## Computed band gap and ionisation energy of films that contain nitrogen

The table lists 9 films that contain nitrogen. For each, it gives the band gap and ionisation energy. The values were calculated with PBE in Quantum ESPRESSO 7.5.

\begin{tabular}{lrrrr}
\hline
crystal & crystal structure & film & band gap (eV) & ionisation energy (eV) \\
\hline
YN(001) & rock salt & 7.4 Å & 0.4 & 3.16 \\
Sc5GaN6(100) & C2/m & 6.8 Å & 0.7 & 3.47 \\
TiHgN2(11-20) & P3m1 & 5.1 Å & 1.3 & 4.63 \\
YScAlN3(11-20) & P3m1 & 6.4 Å & 1.4 & 3.40 \\
Al2PN(11-20) & P3m1 & 5.2 Å & 1.4 & 5.39 \\
MgZrN2(11-20) & R-3m & 6.4 Å & 1.7 & 4.00 \\
AlGa5N6(10-10) & P31m & 14.4 Å & 2.0 & 5.90 \\
LiNO2(100) & Imm2 & 9.9 Å & 2.6 & 6.37 \\
BaCSNCl(010) & P2\_1/m & 4.6 Å & 4.2 & 6.42 \\
\hline
\end{tabular}

The ionisation energy was highest for BaCSNCl(010) (6.42 eV) and lowest for YN(001) (3.16 eV). We saw a tendency in the table. Where the band gap was larger, the ionisation energy was mostly higher too. An exception appeared with YScAlN3(11-20). Its band gap of 1.4 eV exceeded the 1.3 eV of TiHgN2(11-20). Its ionisation energy of 3.40 eV was nonetheless lower than that of TiHgN2(11-20), which was 4.63 eV.